The formation energy and maximum atomic spin moment of crystals that contain zirconium

We calculated the formation energy and maximum atomic spin moment of 6 crystals that contain zirconium. The calculations used PBE and were run in GPAW. The calculations do not give the mean atomic mass. It is derived from the formula of each crystal.

```
crystal,mean atomic mass (u),formation energy (eV/atom),max. spin moment of an atom (μB)
BaZrFe2O6 (R3),43.6,-2.15,3.7
ZrVN2 (Pmmm),42.5,-1.29,1.7
ZrHfCrN3 (P3m1),60.6,-1.27,2.0
ZrHfMn2Si2 (P-62m),72.6,-0.68,1.9
ZrFe6Si6 (P6/mmm),45.8,-0.49,1.3
ZrFeH2 (Cmmm),37.3,-0.26,1.6
```

- As a tendency, the formation energy is lower in crystals whose maximum atomic spin moment is larger.
- Compare ZrHfCrN3 with ZrVN2. The maximum atomic spin moment is 2.0 μB for ZrHfCrN3 and 1.7 μB for ZrVN2. The formation energy is -1.27 eV/atom for ZrHfCrN3 and -1.29 eV/atom for ZrVN2, so it is higher for the crystal with the larger maximum atomic spin moment.
- Of all crystals in the table, ZrFeH2 has the highest formation energy and BaZrFe2O6 the lowest.